**Density of states near the Fermi level and maximum atomic spin moment of films with (100) faces**

For 16 films with (100) faces, density of states near the Fermi level and maximum atomic spin moment were calculated with r2SCAN, using the unnamed code. The results are collected below.

| crystal | crystal structure | film | DOS within 0.2 eV of the Fermi level (states/eV per atom) | max. spin moment of an atom (μB) |
|---|---|---|---|---|
| TiNbO4(100) | I-4m2 | 5.9 Å | 0.18 | 0.21 |
| CaVO3(100) | – | 8 Å, O at the surface | 0.18 | 1.25 |
| CaRuO3(100) | Pnma | 11.1 Å | 0.20 | 1.10 |
| TiTa3NbC5(100) | – | 9 Å, Ti at the surface | 0.28 | 0.21 |
| VO2(100) | Pnma | 18.5 Å | 0.29 | 1.00 |
| Zn2CdRu(100) | – | 7 Å, Cd at the surface | 0.37 | 0.96 |
| Zn2AgRu(100) | – | 7 Å, Ag at the surface | 0.41 | 1.27 |
| In7Tl2Ru3(100) | – | 10 Å, Tl at the surface | 0.46 | 1.19 |
| Zr2TiVSi4(100) | – | 8 Å, V at the surface | 0.49 | 1.89 |
| FeCo(100) | – | 8 Å, Fe at the surface | 0.51 | 3.21 |
| HfCoNiSi2(100) | I-4m2 | 5.6 Å | 0.62 | 1.26 |
| MnGa2Ni4Re(100) | – | 8 Å, Re at the surface | 0.67 | 3.58 |
| Al4Co3Ni2Ru3(100) | P2/m | 12.1 Å | 0.75 | 1.63 |
| YMnAl(100) | – | 10 Å, Al at the surface | 0.80 | 3.62 |
| Y5Mn5Al3Pb2(100) | – | 10 Å, Pb at the surface | 0.80 | 3.62 |
| Ta5V3Pd(100) | – | 10 Å, V at the surface | 1.10 | 2.33 |

Crystals that contain manganese, 3 in number, average 3.61 μB in maximum atomic spin moment, compared with 1.35 μB for the rest. In general, the maximum atomic spin moment increases with the density of states near the Fermi level, though not in every case. The trend does not always hold. Zn2CdRu(100) has a higher density of states near the Fermi level than CaVO3(100) (0.37 states/eV per atom against 0.18 states/eV per atom), yet its maximum atomic spin moment is smaller: 0.96 μB compared with 1.25 μB. A further case is Al4Co3Ni2Ru3(100) against FeCo(100). Although Al4Co3Ni2Ru3(100) has the higher density of states near the Fermi level (0.75 states/eV per atom versus 0.51 states/eV per atom), its maximum atomic spin moment is smaller, at 1.63 μB compared with 3.21 μB for FeCo(100).